### Ionisation energy, electron affinity and band gap of films with (010) faces

Here you will find 7 films with (010) faces, each with its ionisation energy, electron affinity and band gap as calculated in VASP at the PBEsol level.

```
crystal          crystal structure                   film  ionisation energy (eV)  electron affinity (eV)  band gap (eV)
GaIn2BiSb2(010)               Imm2                  4.6 Å                   4.518                     4.0          0.537
GeSnO4(010)                      –  7 Å, O at the surface                   7.460                     6.4          1.062
ScAlIn2N4(010)                   –  8 Å, N at the surface                   4.915                     3.7          1.187
MgSiN2(010)                 Pna2_1                  9.7 Å                   5.540                     2.6          2.935
Ba2LaTaO6(010)                C2/m                  6.0 Å                   4.557                     2.3          2.269
SiGeP2(010)                     Cm                  6.9 Å                   4.993                     4.7          0.303
AlIn4Sb2P3(010)                 Cm                  8.5 Å                   5.022                     4.0          1.061
```

The band gap ranges from 0.303 eV for SiGeP2(010) up to 2.935 eV for MgSiN2(010). A larger electron affinity tends to come with a smaller band gap in this table. GeSnO4(010) does not fit this tendency. Its electron affinity is larger than that of GaIn2BiSb2(010) (6.4 eV against 4.0 eV), yet its band gap is larger (1.062 eV against 0.537 eV).